Point defects in crystals that contain scandium: density of states near the Fermi level and outward shift of the neighbours

For 10 point defects in crystals that contain scandium, the table gives the density of states near the Fermi level and outward shift of the neighbours as calculated in Quantum ESPRESSO at the PBEsol level.

```
crystal,crystal structure,defect,DOS within 0.4 eV of the Fermi level (states/eV per atom),mean outward shift of neighbours (Å)
ScRu,R-3m,"Sc-on-Ru antisite, +2% biaxial strain in the (111) plane, cell of 32 atoms",0.7,0.127
YSc5N6,P-3m1,"N vacancy (site 3 of 3), cell of 35 atoms",0.1,0.114
LiSc2Co,Heusler,"Sc-on-Li antisite, cell of 32 atoms",0.7,0.094
ScAg,CsCl type,"Sc vacancy, cell of 31 atoms",0.9,0.090
ScP,rock salt,"P vacancy, cell of 31 atoms",0.3,0.068
CsScBr2Cl,Cmmm,"Cs vacancy, +2.25% biaxial strain in the (110) plane, cell of 29 atoms",0.5,0.022
ScTiN2,R-3m,"Ti-on-Sc antisite, cell of 28 atoms",0.3,-0.043
ScIr2,cubic Laves,"Ir-on-Sc antisite, cell of 24 atoms",0.9,-0.060
ScIn3,Cu3Au type,"In vacancy, cell of 31 atoms",0.4,-0.061
ScCd3,P6_3/mmc,"Sc vacancy, cell of 23 atoms",0.6,-0.066
```

The outward shift of the neighbours ranges from −0.066 Å for the Sc vacancy in ScCd3 to 0.127 Å for the Sc-on-Ru antisite in ScRu. Sorting the rows by density of states near the Fermi level leaves the outward shift of the neighbours without any recognisable pattern.